### Density and volume per atom computed for crystals of space group P2/m

Calculated density and volume per atom of 16 crystals of space group P2/m (PET-OMAD-S, UPET).

| crystal | density (g/cm³) | volume per atom (Å³) |
|---|---|---|
| Sc8AlInN10 | 4.84 | 11.013 |
| NbVMo2 | 9.15 | 15.233 |
| NbW3Si8 | 8.83 | 13.617 |
| ZrW3O8 | 9.32 | 11.448 |
| Zr2HfTiN4 | 8.70 | 11.093 |
| W3Mo | 17.21 | 15.620 |
| Cd6Te5Se | 7.34 | 26.224 |
| Ta3V | 14.84 | 16.614 |
| HfTa2NbC4 | 12.59 | 11.236 |
| CsRbCd8As6 | 6.03 | 26.962 |
| GeSn3 | 5.62 | 31.660 |
| HfPd2PtGe2 | 12.76 | 15.873 |
| Cd3TeSe2 | 7.19 | 23.963 |
| HfSi3O8 | 6.05 | 8.939 |
| Li2YSbTe2Se2 | 5.26 | 25.168 |
| Sc4Sb2AsP | 5.11 | 21.491 |

These entries show no clear dependence of the volume per atom on the density. For each crystal, density equals mean atomic mass over volume per atom. Mass in u over volume in Å³, times 1.6605, gives the density in g/cm³. Of all entries, GeSn3 has the largest volume per atom and HfSi3O8 the smallest volume per atom, at 31.660 Å³ and 8.939 Å³.